Below are the maximum atomic spin moments of 10 crystals of space group P-4m2. They were calculated with LDA. The program was FLEUR. The structures used here were not relaxed with the same method. Their relaxation had been done with PBEsol. The column for mean atomic mass needs no calculation. It is taken from the chemical formula.

| crystal | mean atomic mass (u) | max. spin moment of an atom (μB) |
|---|---|---|
| MnFe2Co2Ni7 | 57.95 | 2.7 |
| MnFe3CoPd3 | 75.08 | 3.5 |
| Mn3Pt | 89.97 | 1.9 |
| MnCoPd3Pt3 | 127.30 | 3.6 |
| Mn3Co3Sn2 | 72.38 | 2.7 |
| Li2CrSe2 | 44.76 | 3.4 |
| Ti2MnAl2FePd2 | 59.17 | 0.5 |
| TiNbO4 | 34.13 | 0.4 |
| NbVO4 | 34.64 | 1.5 |
| VFeN2 | 33.70 | 0.0 |

As a rule, a higher mean atomic mass goes with a larger maximum atomic spin moment in this table. Mn3Pt and Li2CrSe2 go against this tendency. The mean atomic mass of Mn3Pt is higher, at 89.97 u against 44.76 u. Yet its maximum atomic spin moment is smaller, at 1.9 μB against 3.4 μB. MnCoPd3Pt3 has the largest maximum atomic spin moment in the table, at 3.6 μB. VFeN2 has the smallest, at 0.0 μB.